## Crystals that contain indium: calculated maximum zone-centre phonon frequency without LO shift, Grüneisen parameter and linear thermal expansion coefficient at 300 K

The following table summarizes calculated maximum zone-centre phonon frequency without LO shift, Grüneisen parameter and linear thermal expansion coefficient at 300 K for 11 crystals that contain indium. The calculations employed PET-OMAD-S as implemented in UPET.

| crystal | max. phonon at Γ, no LO shift (cm⁻¹) | Grüneisen parameter at 300 K | linear thermal expansion at 300 K (×10⁻⁶/K) |
|---|---|---|---|
| AlIn2P3 (Imm2) | 412.04 | 0.56 | 4.13 |
| InRh (CsCl type) | 176.18 | 2.36 | 12.29 |
| Li2InAg (F-43m) | 352.22 | 1.57 | 23.78 |
| AlGa2InP4 (I-42m) | 434.97 | 0.55 | 4.08 |
| Ga3InAs4 (P-4m2) | 256.45 | 0.65 | 5.87 |
| In2BP3 (I-4m2) | 597.23 | 0.70 | 4.88 |
| InBO3 (R-3c) | 1212.26 | 0.80 | 4.45 |
| InAu2 (I4/mmm) | 152.46 | 3.14 | 23.48 |
| InPt5P (P4/mmm) | 341.25 | 2.48 | 9.59 |
| HfInAu2 (Heusler) | 130.53 | 2.59 | 13.65 |
| YInCu2 (Heusler) | 190.73 | 2.05 | 17.38 |

In general, the Grüneisen parameter is smaller where the maximum zone-centre phonon frequency without LO shift is higher, although the relation is not strict. A counterexample is given by InBO3 and AlIn2P3. With a maximum zone-centre phonon frequency without LO shift of 1212.26 cm⁻¹, InBO3 exceeds AlIn2P3 (412.04 cm⁻¹) in this respect, but its Grüneisen parameter, 0.80, is larger than the 0.56 found for AlIn2P3. The highest maximum zone-centre phonon frequency without LO shift in the table, 1212.26 cm⁻¹, belongs to InBO3, and the lowest, 130.53 cm⁻¹, to HfInAu2.